Table of density of states near the Fermi level and formation energy for crystals of space group Fmmm

This page collects the density of states near the Fermi level and formation energy of 8 crystals of space group Fmmm, as calculated with LDA in SIESTA. The mean atomic mass depends only on the formula, so it is not an outcome of the calculations.

```
crystal  DOS within 0.2 eV of the Fermi level (states/eV per atom)  formation energy (eV/atom)  mean atomic mass (u)
HfTaSi                                                        0.52                     -0.7062                129.17
TaNbSi                                                        0.63                     -0.5963                100.65
MgSnPb                                                        0.45                     -0.0537                116.74
WMo2                                                          0.57                     -0.0027                125.25
W2Mo                                                          0.52                     -0.0007                154.54
In3Sn2                                                        0.49                      0.0086                116.38
AgSnPb                                                        0.37                      0.0093                144.59
CdSnPb                                                        0.40                      0.0480                146.11
```

Broadly speaking, crystals whose formation energy is higher mostly have a lower density of states near the Fermi level. This does not hold for W2Mo and MgSnPb. The formation energy of W2Mo is higher (-0.0007 eV/atom against -0.0537 eV/atom), but its density of states near the Fermi level of 0.52 states/eV per atom is higher than the 0.45 states/eV per atom of MgSnPb. The mean density of states near the Fermi level is 0.41 states/eV per atom for the 3 crystals that contain lead and 0.55 states/eV per atom for all the others.